**Crystals of space group P6_3/mmc that contain hydrogen: density and volume per atom**

The table below lists the density and volume per atom of 8 crystals of space group P6_3/mmc that contain hydrogen, calculated with PBE in VASP 6.6.1. The mean atomic mass is obtained from the formula of each compound and is therefore not an outcome of the calculations.

| crystal | density (g/cm³) | mean atomic mass (u) | volume per atom (Å³) |
|---|---|---|---|
| CaH | 1.9 | 20.54 | 17.69 |
| LiH3 | 0.4 | 2.49 | 9.24 |
| InHgH3 | 4.4 | 63.69 | 23.81 |
| CaInH3 | 3.7 | 31.58 | 14.08 |
| Ca3PtH2 | 3.2 | 52.89 | 27.47 |
| RbMgH2 | 2.4 | 27.95 | 19.44 |
| MgH | 1.7 | 12.66 | 12.63 |
| BeH | 1.4 | 5.01 | 6.15 |

As a rule, though not without exceptions, a larger volume per atom is accompanied by a higher mean atomic mass. The trend does not hold for all pairs. The volume per atom of CaH is larger than that of CaInH3 (17.69 Å³ against 14.08 Å³), but its mean atomic mass is lower (20.54 u against 31.58 u). Along the series BeH 6.15 Å³, MgH 12.63 Å³, CaH 17.69 Å³, in which a single element is replaced by the next one down its group, the volume per atom rises at each step. The largest volume per atom in the table belongs to Ca3PtH2 (27.47 Å³), whereas the smallest volume per atom is found for BeH (6.15 Å³).